Here are density of states near the Fermi level, distance to the site's neighbours and substitution energy for 10 fluorine-doped crystals that contain oxygen. All values come from r2SCAN calculations run in the unnamed plane-wave code.

| crystal | crystal structure | defect | DOS within 0.4 eV of the Fermi level (states/eV per atom) | mean distance to neighbours (Å) | substitution energy (eV) |
|---|---|---|---|---|---|
| Hf3O | R-3c | F-doped, cell of 32 atoms | 0.419 | 2.3257 | 2.22 |
| Ti4O5 | I4/m | F-doped, cell of 36 atoms | 0.393 | 2.2874 | 1.31 |
| Ti2O | CdI2 type | F-doped, cell of 27 atoms | 0.407 | 2.2254 | 2.09 |
| BaSrTa2O6 | P4/mmm | F-doped, cell of 40 atoms | 0.263 | 2.1411 | 1.73 |
| SrCu2O3 | Cmmm | F-doped, cell of 36 atoms | 0.307 | 2.0888 | -1.11 |
| RuO2 | P4_2/mnm | F-doped, cell of 24 atoms | 0.547 | 2.0870 | -0.78 |
| MgCu2O3 | Pmmn | F-doped, cell of 48 atoms | 0.369 | 2.0856 | -0.75 |
| CuO | P4_2/mmc | F-doped, cell of 32 atoms | 0.592 | 2.0600 | -0.57 |
| Re3MoO12 | P4/mmm | F-doped, cell of 32 atoms | 0.223 | 1.9798 | -1.08 |
| CsO2 | I4/mmm | F-doped, −2% biaxial strain in the (001) plane, cell of 24 atoms | 1.312 | 1.4923 | -1.13 |

Of all crystals in the table, F-doped CsO2 has the highest density of states near the Fermi level (1.312 states/eV per atom) and F-doped Re3MoO12 the lowest density of states near the Fermi level (0.223 states/eV per atom). There is no obvious pattern linking density of states near the Fermi level to distance to the site's neighbours among these crystals.

The defects are neutral, and their energies are for atoms exchanged with the pure elements.